A look at mean nearest-neighbour distance and formation energy in crystals of space group R3m

For 21 crystals of space group R3m, the mean nearest-neighbour distance and formation energy shown below come from calculations with PBE, run in VASP 6.6.1. The mean atomic mass is not a result of the calculations. It follows directly from the chemical formula. Calculations of this kind cannot tell whether all of these crystals can actually be made, and some of them exist only on paper.

| crystal | mean atomic mass (u) | mean nearest-neighbour distance (Å) | formation energy (eV/atom) |
|---|---|---|---|
| InBPN | 42.65 | 1.82 | -0.15 |
| Fe3PO7 | 28.23 | 1.75 | -1.48 |
| AlGa4P5 | 46.07 | 2.38 | -0.46 |
| Zn3CdTe4 | 102.37 | 2.70 | -0.45 |
| Ga2In3Sb3As2 | 99.90 | 2.69 | -0.12 |
| TiVWC | 73.67 | 2.29 | -0.20 |
| HfTiCN | 63.09 | 2.21 | -1.36 |
| Cd3HgTe4 | 131.03 | 2.87 | -0.38 |
| TiZnCS | 39.33 | 2.04 | -0.14 |
| NaSiNO | 20.27 | 1.79 | -0.58 |
| MgZn3HgS5 | 58.13 | 2.39 | -0.76 |
| MgSn7O8 | 61.45 | 2.18 | -1.15 |
| Co2PtRuSi8 | 53.22 | 2.34 | -0.41 |
| AlInAsN | 57.68 | 2.16 | -0.36 |
| MgSe | 51.64 | 2.59 | -1.26 |
| BaSnO2 | 72.01 | 2.28 | -1.81 |
| AlIn4Sb3P2 | 91.35 | 2.65 | -0.13 |
| Zr3Ta2Nb2N7 | 65.67 | 2.23 | -1.29 |
| In4Sb2AsP | 101.09 | 2.71 | -0.14 |
| CdHgAsBr | 116.96 | 2.69 | -0.26 |
| MgZn2CdO4 | 41.43 | 2.01 | -1.60 |

Cd3HgTe4 tops the list for mean nearest-neighbour distance with 2.87 Å, while Fe3PO7 comes last with 1.75 Å. By and large, the larger the mean nearest-neighbour distance, the higher the mean atomic mass.

Not every pair fits. With a mean nearest-neighbour distance of 2.59 Å, MgSe is ahead of Zr3Ta2Nb2N7 at 2.23 Å, but its mean atomic mass of 51.64 u is lower than the 65.67 u of Zr3Ta2Nb2N7. AlGa4P5 and HfTiCN break the pattern too: AlGa4P5 has the larger mean nearest-neighbour distance of the two (2.38 Å against 2.21 Å), yet its mean atomic mass of 46.07 u is lower than the 63.09 u of HfTiCN.